### Volume per atom and formation energy for a set of crystals that contain selenium

The data set covers 14 crystals that contain selenium. For each of them it gives the volume per atom and formation energy, calculated with rSCAN using GPAW.

```
crystal	structure	volume per atom (Å³)	formation energy (eV/atom)
PbSe	rock salt	29.431	-0.67
CdSe	wurtzite	28.712	-0.75
RbLiSe	P4/nmm	26.611	-1.36
GeSnSe2	P4/mmm	24.790	-0.23
Ga2SeS	Pmn2_1	24.606	-0.67
YSe	rock salt	23.787	-2.03
AlGaSe2	I4/mcm	23.643	-0.69
CdSe	NiAs type	23.204	-0.61
CdSe	rock salt	22.900	-0.64
AlInSe2	P4/mmm	22.876	-0.44
GeSe	rock salt	22.100	-0.14
ZnSe	NiAs type	18.890	-0.50
Be2SeS	P-4m2	15.777	-1.09
TiSeO	half-Heusler	15.355	-1.22
```

Between volume per atom and formation energy there is no evident trend across the listed crystals. Similar volume per atom (23.787 Å³ for YSe, 23.643 Å³ for AlGaSe2) goes here with a clearly different formation energy (-2.03 eV/atom and -0.69 eV/atom).